## Table of mean nearest-neighbour distance and density for crystals that contain cadmium

Table below has 10 crystals that contain cadmium. Columns: mean nearest-neighbour distance and density. All values calculated with PBEsol in VASP.

```
crystal             mean nearest-neighbour distance (Å)  density (g/cm³)
InCd2CuSe4 (I-42m)                               2.4889              5.7
Cd3AsP (Cmme)                                    2.6727              6.1
CdGe2SnAs4 (Cm)                                  2.5796              5.7
Mg2ZnCdSeS3 (Amm2)                               2.4282              3.6
TiCd (P4/nmm)                                    2.8318              7.3
Zn3Cd2HgS6 (Pm)                                  2.3832              5.1
Cd3TeSe2 (P-3m1)                                 2.8510              7.2
Cd6Te3SeS2 (Cm)                                  2.6216              5.6
Ti3Cd2O8 (R-3m)                                  1.9809              5.0
Cd5PbSe4S2 (Cm)                                  2.6014              5.6
```

TiCd has the highest density in the table, 7.3 g/cm³. Mg2ZnCdSeS3 has the lowest, 3.6 g/cm³. Mean nearest-neighbour distance and density tend to rise together here. There are exceptions. One case that does not fit: Cd6Te3SeS2 against InCd2CuSe4. The mean nearest-neighbour distance of Cd6Te3SeS2 is larger (2.6216 Å against 2.4889 Å). Its density is lower (5.6 g/cm³ against 5.7 g/cm³).